## Results for crystals of the WC type: lattice parameter a, formation energy and density

The following table gives 9 crystals of the WC type together with their lattice parameter a, formation energy and density, as obtained from PET-OMAD-S calculations run in UPET 0.3.1. The mean atomic mass, by contrast, is not a result of the calculations. It can be found from the formula.

```
crystal,a (Å),formation energy (eV/atom),density (g/cm³),mean atomic mass (u)
SiC,2.8176,1.026,3.74,20.0
CuRu,2.6030,0.317,10.82,82.3
PdIr,2.7186,0.154,17.37,149.3
MoB,2.9421,-0.084,7.97,53.4
MoGe,3.1795,-0.146,9.02,84.3
WC,2.9015,-0.236,15.76,97.9
ZrTe,3.7428,-0.992,7.76,109.4
ZrN,3.1023,-1.572,7.25,52.6
TiS,3.2211,-1.659,4.64,40.0
```

The lattice parameter a runs against the formation energy here. In most pairs of crystals, the one with the higher formation energy has the smaller lattice parameter a. Look at SiC and CuRu to see that the rule is not strict: SiC has a higher formation energy (1.026 eV/atom against 0.317 eV/atom), but a larger lattice parameter a (2.8176 Å against 2.6030 Å). The lattice parameter a is largest for ZrTe (3.7428 Å) and smallest for CuRu (2.6030 Å).